Comparing change in volume per atom, distance to the site's neighbours and density of states near the Fermi level among point defects in crystals that contain titanium

The table below lists the change in volume per atom, distance to the site's neighbours and density of states near the Fermi level of 11 point defects in crystals that contain titanium. All values were calculated with PBEsol in VASP.

```
crystal    crystal structure                                             defect  change in volume (%)  mean distance to neighbours (Å)  DOS within 0.4 eV of the Fermi level (states/eV per atom)
TiMoN2                 P-3m1                         Nb-doped, cell of 36 atoms                 0.710                            2.150                                                       0.31
TiTaC2                  R-3m                          V-doped, cell of 28 atoms                −0.743                            2.147                                                       0.32
ZrHf2TiN4               Pmmm                          C-doped, cell of 32 atoms                 0.494                            2.188                                                       0.33
Sr2TiReO6              Fm-3m                         La-doped, cell of 40 atoms                 0.093                            2.737                                                       0.37
ZrTi2N3               I4/mmm                         Hf-doped, cell of 30 atoms                −0.318                            2.164                                                       0.39
Ti2NbN3                 Pmmm                                            16.7% C                 0.937                            2.126                                                       0.41
TiNbSi2                 Immm  6.25% As, +0.5% biaxial strain in the (001) plane                 0.056                            2.852                                                       0.52
Ti2Al9W               P4/mmm                         Ta-doped, cell of 24 atoms                 0.230                            2.812                                                       0.60
TiTa2Co9              P4/mmm                                           11.1% Ni                 0.248                            2.506                                                       1.08
Ti3Ir                  Pm-3n                                           16.7% Hf                 4.045                            2.919                                                       1.23
TiMo               CsCl type                         Hf-doped, cell of 32 atoms                 1.036                            2.770                                                       1.45
```

The distance to the site's neighbours ranges from 2.126 Å for Ti2NbN3 with 16.7% C to 2.919 Å for Ti3Ir with 16.7% Hf. The table suggests a connection between distance to the site's neighbours and density of states near the Fermi level. Crystals with a larger distance to the site's neighbours usually show a higher density of states near the Fermi level as well. The trend does not hold for C-doped ZrHf2TiN4 and Ti2NbN3 with 16.7% C. Although the distance to the site's neighbours of C-doped ZrHf2TiN4 is larger (2.188 Å compared with 2.126 Å), its density of states near the Fermi level of 0.33 states/eV per atom is lower than the 0.41 states/eV per atom of Ti2NbN3 with 16.7% C. Averaged over the 4 crystals that contain nitrogen, the distance to the site's neighbours comes to 2.157 Å, compared with 2.678 Å for the others.